**Worked example: mean nearest-neighbour distance and electron affinity of films that contain bismuth**

The table below lists the mean nearest-neighbour distance and electron affinity of 7 films that contain bismuth, all calculated with PBE in Quantum ESPRESSO 7.5.

```
crystal            crystal structure                    film  mean nearest-neighbour distance (Å)  electron affinity (eV)
InBi(110)                zinc blende                   4.8 Å                               2.9309                    3.68
GeBi2Te2S2(10-11)               R-3m                  10.6 Å                               2.7128                    4.65
In6BiSb2AsP2(100)                  –  9 Å, Bi at the surface                               2.6689                    3.99
Bi2TeO2(101)                  I4/mmm                  11.5 Å                               2.4295                    3.37
CuBiSCl2(100)                   Cmcm                   6.0 Å                               2.4229                    4.51
AlBiO3(11-20)                    R3c                   5.4 Å                               1.8965                    2.64
TaSi2BiO8(100)                 I-4m2                  10.3 Å                               1.7360                    4.19
```

- Of the crystals in the table, InBi(110) has the largest mean nearest-neighbour distance, 2.9309 Å, and TaSi2BiO8(100) the smallest, 1.7360 Å.
- Comparing the mean nearest-neighbour distance and the electron affinity column, we find no clear trend between them.
- With mean nearest-neighbour distances of 2.4295 Å and 2.4229 Å, Bi2TeO2(101) and CuBiSCl2(100) are close in mean nearest-neighbour distance, but their electron affinities (3.37 eV and 4.51 eV) are not.